The table lists the distance to the site's neighbours, density of states near the Fermi level and change in volume per atom of 10 point defects in crystals that contain tantalum, calculated with r2SCAN in the unnamed plane-wave code.

| crystal | crystal structure | defect | mean distance to neighbours (Å) | DOS within 0.4 eV of the Fermi level (states/eV per atom) | change in volume (%) |
|---|---|---|---|---|---|
| Ta5NbN6 | Pm | V-doped, cell of 24 atoms | 1.958 | 0.1 | -1.178 |
| Ta2V3Mn | R-3m | 25% Ti | 2.933 | 0.6 | -0.633 |
| TiTaC2 | R-3m | W-doped, cell of 32 atoms | 2.194 | 0.3 | -0.508 |
| HfTa2Nb2C5 | R3m | N-doped, cell of 30 atoms | 2.311 | 0.3 | -0.125 |
| TaZnB4 | Pmmm | 3.12% C | 1.674 | 0.2 | -0.047 |
| TaAl3 | I4/mmm | Nb-doped, cell of 36 atoms | 2.816 | 0.2 | 0.077 |
| Ta2Si | I4/mcm | Hf-doped, cell of 24 atoms | 3.034 | 0.5 | 0.802 |
| Hf2Ta2NbC5 | R3m | Zr-doped, cell of 30 atoms | 2.300 | 0.3 | 1.051 |
| Ta3B4 | Immm | F-doped, cell of 35 atoms | 2.161 | 0.3 | 1.382 |
| Ta3NbO8 | P4/mmm | In-doped, cell of 48 atoms | 2.944 | 0.3 | 10.625 |

At 3.034 Å, Hf-doped Ta2Si showed the largest distance to the site's neighbours of the table. TaZnB4 with 3.12% C showed the smallest distance to the site's neighbours, at 1.674 Å. Crystals with a higher density of states near the Fermi level mostly had a larger distance to the site's neighbours as well. F-doped Ta3B4 and Nb-doped TaAl3 did not follow this tendency. F-doped Ta3B4 had the higher density of states near the Fermi level of the two (0.3 states/eV per atom against 0.2 states/eV per atom), but its distance to the site's neighbours of 2.161 Å was smaller than the 2.816 Å of Nb-doped TaAl3.